For 9 crystals of space group I-4, we calculated the band gaps with r2SCAN in VASP 6.6.1, and the results are collected in the table below. The column of mean atomic masses follows from the composition alone and required no calculation.

| crystal | mean atomic mass (u) | band gap (eV) |
|---|---|---|
| VBO4 | 21.0 | 3.27 |
| Al2GaInN4 | 36.8 | 2.58 |
| LaScTa2O8 | 56.1 | 4.29 |
| Al2CdSe4 | 68.9 | 2.66 |
| MgCu2GeTe4 | 91.8 | 0.16 |
| CdAg2SnSe4 | 95.3 | 0.32 |
| AlInCu2Te4 | 97.4 | 0.96 |
| GaInCu2Te4 | 102.8 | 0.60 |
| KGa2AuTe4 | 110.7 | 0.00 |

At 4.29 eV, the band gap of LaScTa2O8 is the largest in the table. That of KGa2AuTe4, 0.00 eV, is the smallest. There is a clear tendency for the mean atomic mass to be lower in crystals whose band gap is larger. For AlInCu2Te4 and MgCu2GeTe4, the trend does not hold: the band gap is 0.96 eV for AlInCu2Te4 and 0.16 eV for MgCu2GeTe4, whereas the mean atomic mass is 97.4 u and 91.8 u, respectively, so the mean atomic mass of AlInCu2Te4 is higher. For the 4 entries that contain tellurium, the mean band gap is 0.43 eV, against 2.62 eV for the others.